# Computed volume per atom and formation energy for a set of crystals that contain scandium

The table below lists the volume per atom and formation energy of 9 crystals that contain scandium, all calculated with SevenNet-0+D3(BJ) in SevenNet.

\begin{tabular}{lrr}
\hline
crystal & volume per atom (Å³) & formation energy (eV/atom) \\
\hline
Sc2Sb2Te3Se3 (Cm) & 27.474 & -0.81 \\
YScAl2O6 (P-3m1) & 11.123 & -3.35 \\
ScNbO4 (P2/c) & 11.846 & -3.09 \\
Sc3InO6 (Pc) & 11.632 & -3.13 \\
Y6ScInN8 (R-3m) & 13.858 & -1.64 \\
ScInSiGeO7 (P1) & 12.424 & -2.49 \\
ScAl2InO6 (P2\_1/c) & 10.964 & -2.72 \\
LuScAl2O6 (P2\_1/c) & 11.048 & -3.24 \\
YSc6N7 (Immm) & 11.700 & -2.06 \\
\hline
\end{tabular}

- The volume per atom is largest for Sc2Sb2Te3Se3 (27.474 Å³) and smallest for ScAl2InO6 (10.964 Å³).
- If you sort the table by volume per atom, you will find that a larger volume per atom generally means a higher formation energy.
- One exception is worth pointing out: YScAl2O6 has a larger volume per atom than ScAl2InO6 (11.123 Å³ against 10.964 Å³), but its formation energy is lower, -3.35 eV/atom compared with -2.72 eV/atom.
- The mean volume per atom is 11.506 Å³ for the 6 crystals that contain oxygen and 17.677 Å³ for all other crystals in the table.
- Compare Sc3InO6 and YSc6N7. Their volume per atom is very similar, 11.632 Å³ against 11.700 Å³, while the formation energy is -3.13 eV/atom for Sc3InO6 and -2.06 eV/atom for YSc6N7.